The table lists the elastic constant C11, mean nearest-neighbour distance and Poisson's ratio of 7 crystals that contain phosphorus, calculated with r2SCAN+rVV10 in the unnamed plane-wave code. Values of mean atomic mass follow from each formula and are not outputs of the calculations.

| crystal | structure | C11 (GPa) | mean nearest-neighbour distance (Å) | Poisson's ratio | mean atomic mass (u) |
|---|---|---|---|---|---|
| BP | P6_3/mmc | 420.6 | 1.8489 | 0.2193 | 20.9 |
| BP | R3m | 413.4 | 1.8489 | 0.2281 | 20.9 |
| Li2MnCoP2 | P-4m2 | 191.1 | 2.3345 | 0.2391 | 31.6 |
| Ba3BPO3 | P6_3/mmc | 121.2 | 2.1384 | 0.2475 | 62.7 |
| Al3As2P | P3m1 | 153.5 | 2.4085 | 0.2607 | 43.6 |
| In2AsP | P3m1 | 109.2 | 2.5730 | 0.2968 | 83.9 |
| MgSiP2 | I-42d | 130.7 | 2.3218 | 0.3006 | 28.6 |

Most crystals with a higher mean atomic mass show a lower elastic constant C11, although the pattern is not strict. Compare Li2MnCoP2 and MgSiP2: the mean atomic mass is 31.6 u for Li2MnCoP2 and 28.6 u for MgSiP2, yet the elastic constant C11 of Li2MnCoP2, 191.1 GPa, is higher than that of MgSiP2, 130.7 GPa. The highest elastic constant C11 in the table belongs to BP (P6_3/mmc) (420.6 GPa), the lowest to In2AsP (109.2 GPa).